This table holds calculated ionisation energy, mean nearest-neighbour distance, band gap and electron affinity for 16 films that contain zinc, obtained with PBEsol in the unnamed code.

\begin{tabular}{lrrrrrr}
\hline
crystal & crystal structure & film & ionisation energy (eV) & mean nearest-neighbour distance (Å) & band gap (eV) & electron affinity (eV) \\
\hline
Sr2ZnBiP(010) & P2\_1/m & 4.5 Å & 3.96 & 2.54 & 1.07 & 2.89 \\
MgZnSe2(10-10) & R-3m & 7.7 Å & 4.96 & 2.46 & 0.32 & 4.64 \\
ZnGaAgSe3(010) & Cm & 10.0 Å & 5.52 & 2.41 & 1.31 & 4.22 \\
ZnHgSeS(11-20) & R3m & 8.1 Å & 5.70 & 2.36 & 1.20 & 4.50 \\
Mg2Zn2CdS5(11-20) & R3m & 5.9 Å & 6.05 & 2.33 & 2.56 & 3.49 \\
Zn2SeS(010) & Cm & 9.7 Å & 5.82 & 2.31 & 2.07 & 3.75 \\
MgZn4SeS4(11-20) & R3m & 3.9 Å & 5.96 & 2.26 & 2.67 & 3.29 \\
Zn5Se2S3(100) & C2 & 4.3 Å & 6.13 & 2.24 & 2.10 & 4.03 \\
Ca6Zn4S5F10(11-20) & – & 10 Å, Zn at the surface & 6.48 & 2.15 & 2.52 & 3.96 \\
Mg3ZnO4(110) & – & 12 Å, Zn at the surface & 5.77 & 2.06 & 1.29 & 4.48 \\
ZnCdO2(11-20) & P3m1 & 8.4 Å & 5.76 & 1.98 & 0.75 & 5.01 \\
ZrZnN2(11-20) & P3m1 & 8.2 Å & 4.43 & 1.96 & 2.12 & 2.32 \\
MgZnCdO3(010) & Cm & 6.6 Å & 5.72 & 1.94 & 1.44 & 4.28 \\
ZnO(100) & – & 11 Å, Zn at the surface & 5.69 & 1.90 & 0.97 & 4.72 \\
TiZnO3(0001) & R-3 & 9.2 Å & 6.48 & 1.88 & 3.18 & 3.30 \\
ZnMoO4(001) & P2/c & 7.3 Å & 7.64 & 1.82 & 2.33 & 5.31 \\
\hline
\end{tabular}

Crystals with a larger band gap mostly had a higher ionisation energy as well. This did not hold for ZrZnN2(11-20) and ZnCdO2(11-20). ZrZnN2(11-20) had a larger band gap (2.12 eV, against 0.75 eV for ZnCdO2(11-20)), and yet its ionisation energy was lower: 4.43 eV against 5.76 eV. The mean band gap was 2.19 eV for the 6 crystals that contain sulfur, against 1.48 eV for the rest. The smallest band gap in the table belonged to MgZnSe2(10-10) (0.32 eV), the largest to TiZnO3(0001) (3.18 eV).